### Table of minimum direct gap and formation energy for crystals that contain gallium

The table below lists the minimum direct gap and formation energy of 8 crystals that contain gallium, calculated with PBEsol in VASP. The calculations do not produce the mean atomic mass, which is determined by the formula of each crystal.

| crystal | minimum direct gap (eV) | formation energy (eV/atom) | mean atomic mass (u) |
|---|---|---|---|
| GaInAsP (Pmm2) | 0.3 | −0.2517 | 72.61 |
| Al3Ga3InSb7 (Cm) | 0.5 | −0.1035 | 89.80 |
| Sc3GaIn3N7 (R3m) | 0.9 | −0.8316 | 46.22 |
| KGaO2 (P6_3/mmc) | 1.3 | −1.4739 | 35.20 |
| AlGa7P8 (P3m1) | 1.3 | −0.4182 | 47.68 |
| AlGaInN3 (P2_1) | 1.7 | −0.7158 | 42.26 |
| GaN (rock salt) | 2.8 | −0.1898 | 41.87 |
| GaHO2 (P2_13) | 2.9 | −1.5874 | 25.68 |

Sorting the table by formation energy shows the mean atomic mass generally increasing as well, with some exceptions. Compare GaN with Sc3GaIn3N7: the former has the higher formation energy, at −0.1898 eV/atom against −0.8316 eV/atom, but its mean atomic mass of 41.87 u is lower than the 46.22 u of Sc3GaIn3N7. The formation energy ranges from −1.5874 eV/atom for GaHO2 to −0.1035 eV/atom for Al3Ga3InSb7.